Listed below are 13 sheets that contain sulfur with their electron affinity, band gap and ionisation energy, all calculated with WC in Quantum ESPRESSO. Relaxation of the structures had been done with PBE ahead of these runs.

| crystal | electron affinity (eV) | band gap (eV) | ionisation energy (eV) |
|---|---|---|---|
| Pb2SO | 2.856 | 1.32 | 4.2 |
| PbS | 2.884 | 1.34 | 4.2 |
| GeS | 3.470 | 1.66 | 5.1 |
| As2S3 | 3.759 | 2.24 | 6.0 |
| As2Se2S | 3.767 | 1.85 | 5.6 |
| As4SeS5 | 3.782 | 2.14 | 5.9 |
| MoS2 | 4.291 | 1.67 | 6.0 |
| VReS4 | 4.522 | 1.14 | 5.7 |
| PtS2 | 4.615 | 1.73 | 6.3 |
| PtSn2S6 | 4.912 | 1.44 | 6.4 |
| Sc4Se3S3 | 5.011 | 1.49 | 6.5 |
| BiSbS3 | 5.287 | 0.73 | 6.0 |
| TiSn2S6 | 5.913 | 0.53 | 6.4 |

Across the table, ionisation energy mostly increases along with electron affinity, so a larger electron affinity tends to mean a higher ionisation energy. VReS4 and As2S3 run against this tendency: VReS4 has the larger electron affinity of the two (4.522 eV against 3.759 eV), yet its ionisation energy is lower (5.7 eV against 6.0 eV).